**The band gaps of crystals of three elements from calculation**

Here we turn to 10 crystals of three elements. Their band gaps, as listed in the table, come from calculations with HSE06@PBE performed in GPAW. Before these calculations, all structures were relaxed with PBEsol. The mean atomic mass is not a calculated result. It follows directly from the chemical formula.

```
crystal           mean atomic mass (u)  band gap (eV)
Pb7Te6Se (C2/m)                  163.9            0.9
NbTl3Se4 (I-43m)                 127.7            2.6
CsAuBr3 (I4/mmm)                 113.9            0.8
CsGeBr3 (R3m)                     89.1            0.9
PbZrO3 (P4mm)                     69.3            3.2
Y3Sn6N11 (P4bm)                   56.7            2.0
LaGaO3 (R-3c)                     51.3            5.3
MgZn3O4 (Cc)                      35.6            3.1
LiNbF6 (R-3)                      26.7            8.1
Li2HCl (P4/mmm)                   12.6            4.9
```

- A larger band gap generally goes along with a lower mean atomic mass in this table.
- A comparison of NbTl3Se4 with CsGeBr3 runs the other way. With 2.6 eV against 0.9 eV, the band gap of NbTl3Se4 is larger, while its mean atomic mass, 127.7 u against 89.1 u, is higher.
- No crystal in the table exceeds LiNbF6 in band gap (8.1 eV), and none falls below CsAuBr3 (0.8 eV).